The table below lists the distance to the site's neighbours and change in volume per atom of 13 point defects in crystals that contain germanium, all calculated with PBE in CP2K 2026.2.

<table>
<tr><th>crystal</th><th>crystal structure</th><th>defect</th><th>mean distance to neighbours (Å)</th><th>change in volume (%)</th></tr>
<tr><td>GeSn7</td><td>P-43m</td><td>In-doped, cell of 32 atoms</td><td>2.8687</td><td>0.870</td></tr>
<tr><td>GeS</td><td>R3m</td><td>6.25% Sb, −3% biaxial strain in the (0001) plane</td><td>2.7374</td><td>7.290</td></tr>
<tr><td>Si2Ge3Sn5</td><td>R3m</td><td>20% Al</td><td>2.5839</td><td>-4.844</td></tr>
<tr><td>Si4Ge5Sn</td><td>Cm</td><td>As-doped, cell of 30 atoms</td><td>2.5423</td><td>0.656</td></tr>
<tr><td>Si5GeSn4</td><td>R3m</td><td>20% P</td><td>2.5213</td><td>0.414</td></tr>
<tr><td>SiGe2</td><td>P3m1</td><td>25% Ga</td><td>2.4933</td><td>1.589</td></tr>
<tr><td>SiGe3</td><td>P-4m2</td><td>Ga-doped, cell of 32 atoms</td><td>2.4705</td><td>0.567</td></tr>
<tr><td>GeSn</td><td>wurtzite</td><td>C-doped, cell of 48 atoms</td><td>2.3214</td><td>-2.389</td></tr>
<tr><td>Ge</td><td>P6_3/mmc</td><td>6.25% N, −2% biaxial strain in the (0001) plane</td><td>2.1824</td><td>-3.201</td></tr>
<tr><td>HfGeSn2O8</td><td>Cmm2</td><td>Sb-doped, cell of 24 atoms</td><td>2.1503</td><td>1.713</td></tr>
<tr><td>SiGe5N8</td><td>Pm</td><td>10% Ce</td><td>2.1415</td><td>4.794</td></tr>
<tr><td>Si3Ge4Sn</td><td>Cm</td><td>12.5% C</td><td>2.1124</td><td>-7.789</td></tr>
<tr><td>GeO2</td><td>P4_2/mnm</td><td>25% F, −1.6% biaxial strain in the (001) plane</td><td>2.0937</td><td>11.252</td></tr>
</table>

Of all entries, GeO2 with 25% F has the largest change in volume per atom at 11.252 %, and Si3Ge4Sn with 12.5% C has the smallest change in volume per atom at -7.789 %. Knowing the change in volume per atom of a crystal in this set tells you little about its distance to the site's neighbours. Of the crystals listed, 7 contain tin. Their mean change in volume per atom is -1.624 %, while the others have a mean of 3.715 %.